## Table of crystals that contain strontium with density of states near the Fermi level and net spin moment per atom

Below are 11 crystals that contain strontium. Their density of states near the Fermi level and net spin moment per atom were calculated with PBE. The program was CP2K. The mean atomic mass comes from the formula alone. No calculation was needed for it.

```
crystal                    mean atomic mass (u)  DOS within 0.2 eV of the Fermi level (states/eV per atom)  net moment per atom (μB)
SrHfTi2O6 (R32)                            45.8                                                       0.36                       0.2
SrRuO3 (cubic perovskite)                  47.3                                                       0.45                       0.4
Sr2RuSnO6 (I4/m)                           49.1                                                       0.39                       0.2
SrRuO3 (Imma)                              47.3                                                       0.38                       0.4
SrZrTi2O6 (R32)                            37.1                                                       0.39                       0.2
Sr2VO4 (I4/mmm)                            41.5                                                       0.33                       0.1
BaSrV2S6 (P-6m2)                           51.9                                                       0.68                       0.2
SrCo2As2 (I4/mmm)                          71.1                                                       0.63                       0.2
Sr2NbVO6 (P4/mmm)                          41.5                                                       0.25                       0.2
BaSrRu2O6 (Imm2)                           52.3                                                       1.11                       0.0
Sr2NbFeO6 (P4/mmm)                         42.0                                                       0.24                       0.4
```

As a rule, a higher mean atomic mass goes with a higher density of states near the Fermi level in this table. The tendency does not hold for Sr2NbFeO6 and SrZrTi2O6. The mean atomic mass of Sr2NbFeO6 is 42.0 u, that of SrZrTi2O6 is 37.1 u. The density of states near the Fermi level of Sr2NbFeO6 is 0.24 states/eV per atom, that of SrZrTi2O6 is 0.39 states/eV per atom, so it is lower for Sr2NbFeO6.

A similar mean atomic mass does not mean a similar density of states near the Fermi level. BaSrV2S6 and BaSrRu2O6 show this. Their mean atomic masses are 51.9 u and 52.3 u, their densities of states near the Fermi level 0.68 states/eV per atom and 1.11 states/eV per atom. BaSrRu2O6 has the highest density of states near the Fermi level, with 1.11 states/eV per atom. Sr2NbFeO6 has the lowest, with 0.24 states/eV per atom.